Formation energy and density in a set of crystals that contain bromine

Below are the formation energy and density of 9 crystals that contain bromine. We calculated them with PET-OMat-S+D3(BJ), using UPET 0.3.1.

\begin{tabular}{lrrr}
\hline
crystal & structure & formation energy (eV/atom) & density (g/cm³) \\
\hline
Cs2V2I3Br3 & P-3m1 & -1.316 & 4.66 \\
Bi2I5Br & Cm & -0.821 & 5.67 \\
CsRbTl2BrCl5 & Imm2 & -1.529 & 4.13 \\
CdHgBr4 & P-4m2 & -0.865 & 5.28 \\
Mg2PbI3Br3 & Pm & -1.369 & 4.96 \\
Zn6P3Br2Cl & P31m & -0.439 & 4.09 \\
GaSBr & Pmmn & -0.824 & 4.39 \\
CsRbPb2Br6 & Pmn2\_1 & -1.563 & 5.07 \\
Be2Br3Cl & Cm & -1.339 & 3.19 \\
\hline
\end{tabular}

Bi2I5Br has the highest density in the table, at 5.67 g/cm³. Be2Br3Cl has the lowest density, at 3.19 g/cm³. These crystals show no clear relation between formation energy and density. Split the table in two. The 3 crystals that contain chlorine have a mean density of 3.80 g/cm³. The others have a mean of 5.00 g/cm³. Cs2V2I3Br3 and Be2Br3Cl have almost the same formation energy: -1.316 eV/atom and -1.339 eV/atom. Their density differs clearly, 4.66 g/cm³ against 3.19 g/cm³.

These results say nothing about whether each crystal can actually be made. Some of them exist only on paper.